### Longitudinal speed of sound and density of crystals that contain platinum from calculation

The longitudinal speed of sound and density in this table belong to 9 crystals that contain platinum and result from calculations with PBE in the unnamed code. Note the difference in origin: the calculations give the other values, while the formula gives the mean atomic mass.

| crystal | structure | longitudinal speed of sound (km/s) | mean atomic mass (u) | density (g/cm³) |
|---|---|---|---|---|
| Pt4SiGe | Cmmm | 4.29 | 146.84 | 14.84 |
| Pt2SiGe | P4/mmm | 3.71 | 122.72 | 13.22 |
| NiCu2Pt | C2/m | 4.71 | 95.22 | 12.46 |
| Pd4Pt2Si2Ge | Amm2 | 4.32 | 104.96 | 11.60 |
| LaPtBi | half-Heusler | 3.37 | 180.99 | 10.64 |
| Fe5Ni4Pt | Pmmm | 5.56 | 70.91 | 9.88 |
| Al2Cu2Pt | C2/m | 4.70 | 75.23 | 9.12 |
| TiAl2Pt | Heusler | 5.12 | 74.23 | 8.11 |
| Y4Ni3PtSb4 | P-43m | 4.63 | 101.15 | 7.57 |

- The longitudinal speed of sound and the mean atomic mass mostly move in opposite directions: where the longitudinal speed of sound is higher, the mean atomic mass is usually lower.
- Pt4SiGe and Pt2SiGe go against the tendency. The longitudinal speed of sound of Pt4SiGe is higher (4.29 km/s, compared with 3.71 km/s), and still its mean atomic mass is higher: 146.84 u compared with 122.72 u.
- Fe5Ni4Pt has the highest longitudinal speed of sound in the table, 5.56 km/s, and LaPtBi has the lowest, 3.37 km/s.